Calculated entropy at 298 K, c-axis thermal expansion coefficient at 300 K and shear modulus for crystals that contain aluminium

I calculated the entropy at 298 K, c-axis thermal expansion coefficient at 300 K and shear modulus of 6 crystals that contain aluminium with PET-OMAD-S, using UPET, and collected the results in the following table.

```
crystal    structure  entropy at 298 K (J/(K·mol of atoms))  c-axis thermal expansion coefficient at 300 K (×10⁻⁶/K)  shear modulus (GPa)
Al2InAsP2       P3m1                                   27.7                                                     2.24                33.76
LiAlO2          R-3m                                   12.1                                                    12.54                96.80
Sc2AlInN4       R-3m                                   17.0                                                     7.07               116.02
Al3GaAs3P        R3m                                   27.7                                                     3.72                37.21
AlGa3Sb4         R3m                                   37.4                                                     5.98                27.01
Al2SbAs         P3m1                                   31.3                                                    −2.34                29.38
```

Of all the crystals in the table, Sc2AlInN4 had the highest shear modulus (116.02 GPa), and AlGa3Sb4 had the lowest shear modulus (27.01 GPa). I found that a higher shear modulus usually went together with a lower entropy at 298 K. Sc2AlInN4 and LiAlO2 went against this. With 116.02 GPa, Sc2AlInN4 had a higher shear modulus than LiAlO2, which had 96.80 GPa. Even so, the entropy at 298 K of Sc2AlInN4, 17.0 J/(K·mol of atoms), was higher than that of LiAlO2, 12.1 J/(K·mol of atoms). For the 3 crystals that contain arsenic, the mean shear modulus came to 33.45 GPa, compared with 79.94 GPa for all the others.